## Surface energy and density of states near the Fermi level calculated for films with (10-10) faces

The table below lists the surface energy and density of states near the Fermi level of 13 films with (10-10) faces, all calculated with PBEsol in the unnamed code.

\begin{tabular}{lrrrr}
\hline
crystal & crystal structure & film & surface energy (J/m²) & DOS within 0.2 eV of the Fermi level (states/eV per atom) \\
\hline
Ti2GaC(10-10) & P6\_3/mmc & 13.2 Å & 2.826 & 0.54 \\
NbMoAs2(10-10) & P-3m1 & 11.5 Å & 1.566 & 0.56 \\
CrFe2(10-10) & P-3m1 & 10.3 Å & 3.330 & 1.06 \\
Zn2Al7(10-10) & P-31m & 8.5 Å & 1.014 & 0.32 \\
Ta2C(10-10) & CdI2 type & 16.1 Å & 3.977 & 0.58 \\
NbS(10-10) & NiAs type & 14.1 Å & 1.103 & 0.64 \\
MnAl2Si(10-10) & P6\_3/mmc & 3.4 Å & 2.262 & 0.37 \\
Zr2AlC(10-10) & P6\_3/mmc & 8.5 Å & 2.311 & 0.62 \\
CaMg2(10-10) & P6\_3/mmc & 5.4 Å & 0.697 & 0.86 \\
Ti3Sn(10-10) & P6\_3/mmc & 15.2 Å & 1.739 & 1.29 \\
ThRh2(10-10) & P6\_3/mmc & 12.1 Å & 1.753 & 0.62 \\
Ta2N(10-10) & P-31m & 9.1 Å & 3.182 & 0.68 \\
Zr3C2N(10-10) & P-31m & 4.9 Å & 2.953 & 0.55 \\
\hline
\end{tabular}

Of all the crystals in the table, Ti3Sn(10-10) has the highest density of states near the Fermi level, 1.29 states/eV per atom, and Zn2Al7(10-10) the lowest, 0.32 states/eV per atom. In this set of crystals, knowing the density of states near the Fermi level tells us little about the surface energy. The two show no clear connection. NbMoAs2(10-10) and Zr3C2N(10-10) have nearly the same density of states near the Fermi level, 0.56 states/eV per atom and 0.55 states/eV per atom, but clearly different surface energy: 1.566 J/m² for NbMoAs2(10-10) and 2.953 J/m² for Zr3C2N(10-10).